Calculated volume per atom and transverse speed of sound for crystals that contain zirconium

We calculate the volume per atom and transverse speed of sound of 14 crystals that contain zirconium with PBEsol, running Quantum ESPRESSO 7.5, and collect the results in this table. Unlike the other columns, the mean atomic mass follows from the formula rather than from the calculations.

| crystal | structure | volume per atom (Å³) | transverse speed of sound (km/s) | mean atomic mass (u) |
|---|---|---|---|---|
| ZrV2 | cubic Laves | 15.909 | 1.4 | 64.37 |
| ZrGaAu | half-Heusler | 20.098 | 2.3 | 119.31 |
| Zr3Sn | Pm-3n | 21.533 | 2.4 | 98.10 |
| ZrCdO3 | R-3 | 13.157 | 2.7 | 50.33 |
| ZrRhAs | half-Heusler | 18.320 | 2.8 | 89.69 |
| ZrPd2Si2 | I4/mmm | 15.561 | 2.8 | 72.05 |
| Zr2N2O | I4/mmm | 17.522 | 3.0 | 45.29 |
| ZrSiC2 | P3m1 | 13.166 | 3.4 | 35.83 |
| ZrSnO4 | P2_1/c | 11.379 | 3.8 | 45.66 |
| SrZrO3 | Pnma | 13.668 | 4.0 | 45.37 |
| ZrMoN2 | P-6m2 | 10.683 | 4.0 | 53.80 |
| Zr2NbSi2 | P4/mbm | 17.309 | 4.2 | 66.30 |
| ZrTaC2 | R-3m | 11.735 | 4.4 | 74.05 |
| Li2ZrN2 | P-3m1 | 9.966 | 5.2 | 26.62 |

ZrV2 shows the lowest transverse speed of sound (1.4 km/s), while Li2ZrN2 shows the highest (5.2 km/s). In most cases, a crystal whose volume per atom is larger has a lower transverse speed of sound. Compare Zr2NbSi2 with ZrCdO3: Zr2NbSi2 has a larger volume per atom (17.309 Å³ against 13.157 Å³), and still its transverse speed of sound is higher (4.2 km/s against 2.7 km/s). The 3 crystals that contain nitrogen have a mean transverse speed of sound of 4.1 km/s. The others average 3.1 km/s.